# Calculated volume per atom and density of crystals of space group Cmcm

The table lists the volume per atom and density of 9 crystals of space group Cmcm, calculated with PBEsol in VASP 6.6.1. The mean atomic mass in the table is not a result of the calculations. It follows directly from the chemical formula.

| crystal | mean atomic mass (u) | volume per atom (Å³) | density (g/cm³) |
|---|---|---|---|
| LiH | 4.0 | 8.6 | 0.8 |
| Na | 23.0 | 36.5 | 1.0 |
| YSi | 58.5 | 21.1 | 4.6 |
| CaSe | 59.5 | 25.3 | 3.9 |
| SnO | 67.4 | 17.3 | 6.5 |
| InCl | 75.1 | 27.4 | 4.6 |
| SnS | 75.4 | 23.0 | 5.5 |
| SnSe | 98.8 | 25.5 | 6.4 |
| Au | 197.0 | 17.0 | 19.2 |

- Of all crystals listed, Au has the highest density (19.2 g/cm³), while LiH has the lowest density (0.8 g/cm³).
- The density mostly increases with the mean atomic mass, so a higher mean atomic mass usually means a higher density.
- A departure from this pattern appears for SnS and SnO. The mean atomic mass is higher for SnS (75.4 u) than for SnO (67.4 u), yet the density is lower for SnS (5.5 g/cm³) than for SnO (6.5 g/cm³).
- SnS is less dense than SnO despite heavier atoms. Its volume per atom is 23.0 Å³, whereas that of SnO is 17.3 Å³. Density is the ratio of mean atomic mass to volume per atom. The larger volume of SnS therefore explains its lower density.
- The density does not change in one direction along the series SnO 6.5 g/cm³, SnS 5.5 g/cm³, SnSe 6.4 g/cm³, in which a single element moves down its group.